Crystals that contain selenium, Poisson's ratio, elastic constant C11, formation energy and bulk modulus

I calculated the Poisson's ratio, elastic constant C11, formation energy and bulk modulus of 13 crystals that contain selenium with rVV10 in the unnamed plane-wave code, and the table below lists the results.

| crystal | Poisson's ratio | C11 (GPa) | formation energy (eV/atom) | bulk modulus (GPa) |
|---|---|---|---|---|
| Si2SeS3 (P-3m1) | 0.239 | 171.7 | -0.51 | 43.64 |
| MoSe2 (R3m) | 0.247 | 161.9 | -0.59 | 49.98 |
| WSnSe2S2 (P3m1) | 0.266 | 125.0 | -0.31 | 41.88 |
| Mo4Te7Se (P3m1) | 0.232 | 118.4 | -0.22 | 41.26 |
| HfTi2Se6 (P-31m) | 0.248 | 108.2 | -1.14 | 37.41 |
| As2Te2Se (R-3m) | 0.248 | 93.2 | -0.05 | 37.59 |
| Ge2Sb2Se5 (P-3m1) | 0.237 | 93.0 | -0.26 | 42.75 |
| Ge4Te3Se (R-3m) | 0.240 | 82.5 | -0.13 | 27.38 |
| ScSn2SbSe5 (P3m1) | 0.276 | 80.7 | -0.72 | 43.32 |
| CdPSe3 (R-3) | 0.282 | 77.1 | -0.28 | 30.37 |
| Zr2Te3Se (P-3m1) | 0.236 | 73.0 | -0.95 | 29.37 |
| CdCoSe2 (P-4m2) | 0.321 | 55.8 | -0.01 | 25.93 |
| Se2C (rutile) | 0.380 | 8.3 | 0.69 | 7.94 |

As a rough rule, a higher elastic constant C11 comes with a higher bulk modulus in these crystals. I note HfTi2Se6 as an exception. Against ScSn2SbSe5, it has the higher elastic constant C11 (108.2 GPa against 80.7 GPa), while its bulk modulus is lower (37.41 GPa against 43.32 GPa). The elastic constant C11 runs from 8.3 GPa for Se2C up to 171.7 GPa for Si2SeS3.